The shear modulus and minimum optical phonon frequency of crystals of space group Cm that contain arsenic

We calculated the shear modulus and minimum optical phonon frequency of 14 crystals of space group Cm that contain arsenic. The method was PBE, and the program was VASP. The results fill the table below.

| crystal | shear modulus (GPa) | min. optical phonon at Γ (cm⁻¹) |
|---|---|---|
| Al3Ga2Sb3As2 | 32.3 | 51.30 |
| AlGa3Sb2As2 | 31.2 | 49.40 |
| Al4As3P | 41.6 | 77.23 |
| GaIn5As6 | 26.6 | 43.66 |
| Ga3SbAsP | 38.6 | 63.10 |
| Ga4SbAsP2 | 40.9 | 52.51 |
| In3AsPN | 31.8 | 57.02 |
| Al4SbAsP2 | 39.5 | 64.27 |
| In3SbAsP | 24.6 | 45.11 |
| Al2AsP | 43.4 | 80.54 |
| AlIn4As5 | 27.6 | 46.16 |
| Ga4SbAs2P | 38.6 | 51.17 |
| Al4AsP3 | 45.2 | 91.41 |
| Al3SbAsP | 37.5 | 77.86 |

There is a clear trend. A higher minimum optical phonon frequency tends to come with a higher shear modulus. A few crystals may break it. Not every crystal fits. Al3SbAsP has a higher minimum optical phonon frequency than Ga4SbAsP2, 77.86 cm⁻¹ against 52.51 cm⁻¹. Yet its shear modulus is lower, 37.5 GPa against 40.9 GPa. The series Al3SbAsP 77.86 cm⁻¹, Ga3SbAsP 63.10 cm⁻¹, In3SbAsP 45.11 cm⁻¹ swaps one element for the next one down its group. The minimum optical phonon frequency decreases at each step. Split the table in two. The 10 crystals that contain phosphorus average 66.02 cm⁻¹ in minimum optical phonon frequency, the rest 47.63 cm⁻¹. The minimum optical phonon frequency ranges from 43.66 cm⁻¹ for GaIn5As6 up to 91.41 cm⁻¹ for Al4AsP3.

These are calculated results. They do not show whether all of the crystals can be made, and some of them exist only on paper.